# Point defects in crystals that contain indium: maximum gap near the Fermi level and distance to the site's neighbours

This section treats 12 point defects in crystals that contain indium. The table gives their maximum gap near the Fermi level and distance to the site's neighbours, each computed with PBEsol in the unnamed code.

\begin{tabular}{lrrrr}
\hline
crystal & crystal structure & defect & max. gap near the Fermi level (eV) & mean distance to neighbours (Å) \\
\hline
InAlSb2 & R3m & Cd-doped, cell of 28 atoms & 0.417 & 2.7529 \\
AlGa2InO6 & R3 & Ge-doped, cell of 40 atoms & 2.334 & 1.9935 \\
Ba2In2O5 & Ima2 & Ga-doped, cell of 36 atoms & 1.051 & 2.1227 \\
AlGa2InAs4 & P-4m2 & Cd-doped, cell of 32 atoms & 0.298 & 2.5940 \\
ZnInAsTe & R3m & Br-doped, cell of 28 atoms & 0.218 & 2.8194 \\
InGaZnO4 & R3m & As-doped, cell of 28 atoms & 1.091 & 2.1999 \\
Sc2GaIn2N5 & R3m & C-doped, cell of 40 atoms & 0.682 & 2.2624 \\
In2Si2O7 & C2/m & Ag-doped, cell of 33 atoms & 1.892 & 2.1896 \\
AlGa2In3Se3S3 & – & As-doped, sheet, cell of 36 atoms & 1.020 & 2.6116 \\
AlIn3P4 & P-42m & 25\% Se, −2.4\% biaxial strain in the (001) plane & 0.710 & 2.6537 \\
In2SeS & – & P-doped, sheet, cell of 36 atoms & 1.072 & 2.4875 \\
In7Te10 & R32 & Sb-doped, cell of 34 atoms & 0.963 & 2.8204 \\
\hline
\end{tabular}

As a rule, though not without exception, the crystals with the larger maximum gap near the Fermi level show the smaller distance to the site's neighbours. One exception concerns Sb-doped In7Te10 and Cd-doped AlGa2InAs4: Sb-doped In7Te10 has the larger maximum gap near the Fermi level, 0.963 eV compared with 0.298 eV, but its distance to the site's neighbours, 2.8204 Å, is larger than the 2.5940 Å of Cd-doped AlGa2InAs4. A comparison of As-doped AlGa2In3Se3S3 with C-doped Sc2GaIn2N5 gives one more exception. The maximum gap near the Fermi level is larger for As-doped AlGa2In3Se3S3 (1.020 eV) than for C-doped Sc2GaIn2N5 (0.682 eV), but the distance to the site's neighbours is larger for As-doped AlGa2In3Se3S3 (2.6116 Å) than for C-doped Sc2GaIn2N5 (2.2624 Å). Ge-doped AlGa2InO6 shows the largest maximum gap near the Fermi level in the table (2.334 eV), while Br-doped ZnInAsTe shows the smallest (0.218 eV). A mean maximum gap near the Fermi level of 1.592 eV characterizes the 4 crystals that contain oxygen, compared with 0.672 eV for the others.